## Calculated maximum zone-centre phonon frequency without LO shift, elastic constant C12 and elastic constant C11 of crystals that contain nickel

The table below gathers 7 crystals that contain nickel and gives their maximum zone-centre phonon frequency without LO shift, elastic constant C12 and elastic constant C11, all calculated with PET-OMat-S in UPET 0.3.1.

| crystal | structure | max. phonon at Γ, no LO shift (cm⁻¹) | C12 (GPa) | C11 (GPa) |
|---|---|---|---|---|
| Mn2Ni3Cu3 | P4mm | 274 | 114.7 | 199 |
| Ni2CuW | Heusler | 238 | 240.4 | 221 |
| NiPtGe3 | P3m1 | 202 | 107.2 | 121 |
| Ni4Rh | R-3m | 285 | 146.9 | 368 |
| MgNi2O3 | P-3m1 | 573 | 108.8 | 309 |
| TiTaNb2Ni8 | R3m | 389 | 141.1 | 322 |
| NiReP | P-62m | 435 | 207.0 | 428 |

Broadly speaking, a higher maximum zone-centre phonon frequency without LO shift goes hand in hand with a higher elastic constant C11 in this table. The trend does not always hold. MgNi2O3 has a higher maximum zone-centre phonon frequency without LO shift than Ni4Rh (573 cm⁻¹ against 285 cm⁻¹), yet its elastic constant C11 is lower: 309 GPa compared with 368 GPa. The highest elastic constant C11 in the table belongs to NiReP, at 428 GPa, while NiPtGe3 sits at the other end with 121 GPa.